## Data on density and lattice parameter a for crystals of the CsCl type that contain iron

Using SevenNet at the SevenNet-l3i5 level, we calculated the density and lattice parameter a of 7 crystals of the CsCl type that contain iron. The table summarizes the results. The column of mean atomic mass is derived from the formula alone.

```
crystal,density (g/cm³),mean atomic mass (u),a (Å)
FeNi,8.4,57,2.8257
FePt,14.5,125,3.0642
MnFe,8.3,55,2.8076
FeSi,6.5,42,2.7769
TiFe,6.7,52,2.9557
AlFe,5.8,41,2.8708
FeRh,9.6,79,3.0180
```

The crystals stand in the same order by mean atomic mass as by density, without exception. At the extremes of density lie FePt, with 14.5 g/cm³, and AlFe, with 5.8 g/cm³.